## Elastic constant C33, maximum zone-centre phonon frequency without LO shift and bulk modulus of crystals of four elements

This table gives elastic constant C33, maximum zone-centre phonon frequency without LO shift and bulk modulus for 7 crystals of four elements, all values calculated with MACE-MPA-0 in MACE.

<table>
<tr><th>crystal</th><th>C33 (GPa)</th><th>max. phonon at Γ, no LO shift (cm⁻¹)</th><th>bulk modulus (GPa)</th></tr>
<tr><td>Ti2Nb2MoC5 (R-3m)</td><td>491</td><td>682.42</td><td>302.29</td></tr>
<tr><td>Ti2GaCuO6 (R3)</td><td>249</td><td>646.85</td><td>175.40</td></tr>
<tr><td>GePbB2O6 (R-3)</td><td>127</td><td>1162.71</td><td>119.71</td></tr>
<tr><td>La2CoNiTe6 (R-3)</td><td>72</td><td>161.91</td><td>62.72</td></tr>
<tr><td>CuGeAsSe (R3m)</td><td>101</td><td>256.35</td><td>55.62</td></tr>
<tr><td>EuAl2GaAs (P3m1)</td><td>60</td><td>269.78</td><td>48.12</td></tr>
<tr><td>CdSnTeSe (R3m)</td><td>53</td><td>123.83</td><td>39.08</td></tr>
</table>

Crystals with a higher elastic constant C33 generally have a higher bulk modulus. The tendency does not hold for CuGeAsSe and La2CoNiTe6: the elastic constant C33 of CuGeAsSe is higher (101 GPa against 72 GPa), while its bulk modulus is lower (55.62 GPa against 62.72 GPa). Of the crystals listed, Ti2Nb2MoC5 has the highest bulk modulus (302.29 GPa) and CdSnTeSe the lowest bulk modulus (39.08 GPa).